Listed here are minimum direct gap and mean nearest-neighbour distance for 15 films with (110) faces. The values were obtained from calculations with PBEsol in VASP.

```json
[
  {"crystal": "Mg3Zn2O5(110)", "crystal structure": "I4/mmm", "film": "6.4 Å", "minimum direct gap (eV)": 2.38, "mean nearest-neighbour distance (Å)": 2.1007},
  {"crystal": "TiO2(110)", "crystal structure": "rutile", "film": "16.2 Å", "minimum direct gap (eV)": 1.64, "mean nearest-neighbour distance (Å)": 1.8909},
  {"crystal": "ScN(110)", "crystal structure": "rock salt", "film": "9.5 Å", "minimum direct gap (eV)": 0.71, "mean nearest-neighbour distance (Å)": 2.1101},
  {"crystal": "Mg2ZnGeO4(110)", "crystal structure": "–", "film": "8 Å, Ge at the surface", "minimum direct gap (eV)": 3.04, "mean nearest-neighbour distance (Å)": 2.0916},
  {"crystal": "InAs(110)", "crystal structure": "zinc blende", "film": "17.2 Å", "minimum direct gap (eV)": 0.39, "mean nearest-neighbour distance (Å)": 2.6255},
  {"crystal": "MgZnO2(110)", "crystal structure": "P4/mmm", "film": "8.5 Å", "minimum direct gap (eV)": 2.64, "mean nearest-neighbour distance (Å)": 2.1094},
  {"crystal": "SiS2(110)", "crystal structure": "I-42d", "film": "7.6 Å", "minimum direct gap (eV)": 2.32, "mean nearest-neighbour distance (Å)": 2.0692},
  {"crystal": "RbInS2(110)", "crystal structure": "I-42d", "film": "7.8 Å", "minimum direct gap (eV)": 2.08, "mean nearest-neighbour distance (Å)": 2.6010},
  {"crystal": "LiAgCl2(110)", "crystal structure": "–", "film": "7 Å, Ag at the surface", "minimum direct gap (eV)": 2.30, "mean nearest-neighbour distance (Å)": 2.5347},
  {"crystal": "Cs2SnI4Br2(110)", "crystal structure": "Imm2", "film": "13.2 Å", "minimum direct gap (eV)": 0.54, "mean nearest-neighbour distance (Å)": 2.9927},
  {"crystal": "Ti2N2O(110)", "crystal structure": "Cmc2_1", "film": "20.5 Å", "minimum direct gap (eV)": 2.10, "mean nearest-neighbour distance (Å)": 1.8328},
  {"crystal": "TiNiSn(110)", "crystal structure": "half-Heusler", "film": "4.1 Å", "minimum direct gap (eV)": 0.40, "mean nearest-neighbour distance (Å)": 2.3692},
  {"crystal": "V2Cd2O7(110)", "crystal structure": "C2/m", "film": "16.3 Å", "minimum direct gap (eV)": 2.64, "mean nearest-neighbour distance (Å)": 1.8031},
  {"crystal": "GaSb(110)", "crystal structure": "zinc blende", "film": "4.3 Å", "minimum direct gap (eV)": 1.23, "mean nearest-neighbour distance (Å)": 2.6066},
  {"crystal": "InTe(110)", "crystal structure": "C2/m", "film": "8.3 Å", "minimum direct gap (eV)": 0.81, "mean nearest-neighbour distance (Å)": 2.9034}
]
```

The largest mean nearest-neighbour distance in the table is found for Cs2SnI4Br2(110) (2.9927 Å), the smallest for V2Cd2O7(110) (1.8031 Å). Crystals with a larger minimum direct gap mostly have a smaller mean nearest-neighbour distance.

Not all crystals follow this pattern. For MgZnO2(110), the minimum direct gap is 2.64 eV and thus larger than the 2.10 eV of Ti2N2O(110), while the mean nearest-neighbour distance of MgZnO2(110) (2.1094 Å) is larger than that of Ti2N2O(110) (1.8328 Å). For RbInS2(110) and Ti2N2O(110), the values of minimum direct gap lie close together (2.08 eV, 2.10 eV), whereas those of mean nearest-neighbour distance do not (2.6010 Å, 1.8328 Å).